Electron affinity, ionisation energy and minimum direct gap of films that contain indium

We calculated the electron affinity, ionisation energy and minimum direct gap of 15 films that contain indium with PW91 in SIESTA. The table gives the values. Before these calculations, the structures were relaxed with PBE.

```
crystal               crystal structure                     film  electron affinity (eV)  ionisation energy (eV)  minimum direct gap (eV)
YScInN3(010)                       Imm2                    4.7 Å                     2.2                     3.7                    1.630
Sc3Al2InN6(11-20)                     –   9 Å, In at the surface                     3.1                     3.6                    0.619
InBi(110)                   zinc blende                    4.8 Å                     3.4                     4.3                    1.165
GaInP2(11-20)                       R3m                    4.1 Å                     3.5                     5.4                    2.089
Al5Ga5In5Sb6As9(010)                  –  10 Å, Sb at the surface                     3.9                     4.3                    0.549
Al3GaInAs5(11-20)                   R3m                    8.2 Å                     3.9                     5.2                    1.493
ScAlInN3(11-20)                    P3m1                    9.4 Å                     4.0                     4.4                    0.395
AlGaInAs3(010)                        –  10 Å, As at the surface                     4.0                     4.9                    1.053
Al5Ga5In5As9P6(010)                   –   10 Å, P at the surface                     4.1                     5.0                    1.055
InAs(110)                   zinc blende                    6.5 Å                     4.3                     4.9                    0.937
InBPN(11-20)                       P3m1                    8.4 Å                     4.3                     4.8                    0.520
GaInN2(11-20)                       R3m                   10.2 Å                     4.5                     5.2                    0.706
AlInSbAs(11-20)                     R3m                    6.5 Å                     4.6                     4.8                    0.350
AlInCdO4(11-20)                     R3m                    5.0 Å                     4.7                     5.6                    0.913
Ga2InN3(100)                     Cmc2_1                    5.0 Å                     4.7                     5.9                    1.125
```

Averaged over the 3 crystals that contain scandium, the electron affinity was 3.1 eV. For the other crystals, the mean was 4.2 eV. On the whole, the ionisation energy was higher where the electron affinity was larger, although the tendency was not strict. Comparing InBPN(11-20) with GaInP2(11-20) went against the tendency: the electron affinity of InBPN(11-20) was larger (4.3 eV against 3.5 eV), yet its ionisation energy was lower (4.8 eV against 5.4 eV).